The table below gives the transverse speed of sound and elastic constant C12 of 12 crystals of the CsCl type. I calculated all values with PET-MAD-S 1.6 in UPET.

```
crystal  transverse speed of sound (km/s)  C12 (GPa)
InRh                                 2.13      123.9
AlRh                                 3.64      107.9
ScRu                                 2.71       75.2
MgAu                                 1.67       68.1
LuAg                                 1.69       61.7
CaPd                                 2.05       48.6
YHg                                  1.67       48.2
ThAs                                 1.17       47.2
LaHg                                 1.24       46.3
LaCd                                 1.23       45.6
LaZn                                 1.52       37.4
KBr                                  1.46        3.0
```

The transverse speed of sound ranges from 1.17 km/s for ThAs to 3.64 km/s for AlRh. A higher elastic constant C12 usually goes together with a higher transverse speed of sound in this table.

Compared with LaZn, ThAs has a higher elastic constant C12, 47.2 GPa against 37.4 GPa. Its transverse speed of sound, however, is lower: 1.17 km/s for ThAs and 1.52 km/s for LaZn. Averaged over the 3 crystals that contain lanthanum, the transverse speed of sound is 1.33 km/s. For the rest of the table, the mean is 2.02 km/s. No consistent trend in transverse speed of sound appears along LaZn 1.52 km/s, LaCd 1.23 km/s, LaHg 1.24 km/s, even though only one element changes down a group.